## Volume per atom, minimum optical phonon frequency and maximum zone-centre phonon frequency without LO shift for crystals that contain cadmium

The table lists 7 crystals that contain cadmium with their volume per atom, minimum optical phonon frequency and maximum zone-centre phonon frequency without LO shift. All values were calculated with r2SCAN in VASP.

| crystal | structure | volume per atom (Å³) | min. optical phonon at Γ (cm⁻¹) | max. phonon at Γ, no LO shift (cm⁻¹) |
|---|---|---|---|---|
| CdNi3C | Pm-3m | 11.244 | 130 | 531.3 |
| CdAg | Fd-3m | 18.878 | 96 | 133.0 |
| CdCu2SnS4 | I-42m | 21.209 | 59 | 346.0 |
| Be4CdSe3S2 | I-4m2 | 18.014 | 50 | 604.1 |
| HgCdSe2 | P3m1 | 29.326 | 25 | 180.0 |
| CdHgTeSe | P3m1 | 32.264 | 21 | 172.3 |
| TaCdSe2 | P-6m2 | 23.389 | 21 | 273.8 |

Among these crystals, the volume per atom is largest for CdHgTeSe (32.264 Å³). It is smallest for CdNi3C (11.244 Å³). As a rule, a larger volume per atom comes with a lower minimum optical phonon frequency. The trend is clear but not strict.

Against the trend, the minimum optical phonon frequency of CdAg is higher than that of Be4CdSe3S2, at 96 cm⁻¹ against 50 cm⁻¹. This holds although the volume per atom of CdAg is larger, at 18.878 Å³ against 18.014 Å³. A mean volume per atom of 25.748 Å³ holds for the 4 crystals that contain selenium. The remaining crystals give a mean of 17.110 Å³.